Crystals that contain mercury: calculated mean nearest-neighbour distance, density and band gap

Here we gather the calculated mean nearest-neighbour distance, density and band gap of 15 crystals that contain mercury. Every value was obtained with r2SCAN using the unnamed plane-wave code.

| crystal | structure | mean nearest-neighbour distance (Å) | density (g/cm³) | band gap (eV) |
|---|---|---|---|---|
| BaHgO2 | R-3m | 2.15 | 6.4 | 2.9 |
| BaHgS2 | R-3m | 2.52 | 4.3 | 2.7 |
| BaHgSe2 | R-3m | 2.64 | 4.7 | 2.2 |
| Ga2HgSe2 | R-3m | 2.71 | 6.0 | 1.6 |
| In2HgS4 | spinel | 2.58 | 5.7 | 0.9 |
| Zn3Hg2S5 | R3m | 2.39 | 5.7 | 0.7 |
| Cd2HgO3 | R-3m | 2.15 | 8.7 | 0.4 |
| MgHg2Te3 | P3m1 | 2.82 | 6.4 | 0.2 |
| AlHg2 | I4/mmm | 3.01 | 11.1 | 0.0 |
| KHg2 | Imma | 3.23 | 7.7 | 0.0 |
| Cd3Hg3Te5S | Pmmm | 2.92 | 8.3 | 0.0 |
| HgTe | wurtzite | 2.85 | 7.7 | 0.0 |
| Hg4Se3S | P3m1 | 2.63 | 7.8 | 0.0 |
| LiHg | CsCl type | 2.85 | 9.6 | 0.0 |
| ZnHgTeS | P4/mmm | 2.76 | 7.7 | 0.0 |

- Along BaHgO2 2.9 eV, BaHgS2 2.7 eV, BaHgSe2 2.2 eV, where only one element changes down its group, the band gap decreases from each crystal to the next.
- As a tendency, the crystals whose band gap is larger show a lower density, even if a few do not fit.
- A counterexample is provided by Cd2HgO3, whose band gap of 0.4 eV is larger than the 0.0 eV of KHg2, while its density (8.7 g/cm³) is nevertheless higher than the 7.7 g/cm³ of KHg2.